Density, Poisson's ratio and Young's modulus of crystals of two elements

The table below lists the density, Poisson's ratio and Young's modulus of 12 crystals of two elements, as calculated with PBEsol in Quantum ESPRESSO.

```
crystal    structure  density (g/cm³)  Poisson's ratio  Young's modulus (GPa)
K3Li           Fm-3m              0.9            0.346                    4.6
AlN         P4_2/mnm              3.1            0.283                  247.5
Sr2N            R-3m              3.7            0.322                   29.4
TiC      zinc blende              3.9            0.408                   95.7
InP      zinc blende              4.8            0.293                   83.4
AgBr     zinc blende              5.4            0.449                   11.2
YGa             Cmcm              5.7            0.244                  113.9
GaN         wurtzite              6.1            0.266                  270.7
BeCu       CsCl type              6.4            0.293                  197.9
Mn3Fe     Cu3Au type              9.0            0.280                  417.2
RhRu          P4/mmm             12.6            0.242                  499.5
Ru3W      Cu3Au type             14.6            0.267                  478.4
```

Looking at the Young's modulus column, RhRu stands at the top with 499.5 GPa, whereas K3Li, at 4.6 GPa, has the lowest Young's modulus of the table. As a broad tendency, the crystals with a higher Young's modulus are the ones with a lower Poisson's ratio, though not in every case. The tendency does not hold for Mn3Fe and YGa. Here the crystal with the higher Young's modulus is Mn3Fe (417.2 GPa against 113.9 GPa), but the Poisson's ratio of Mn3Fe (0.280) is higher than that of YGa (0.244).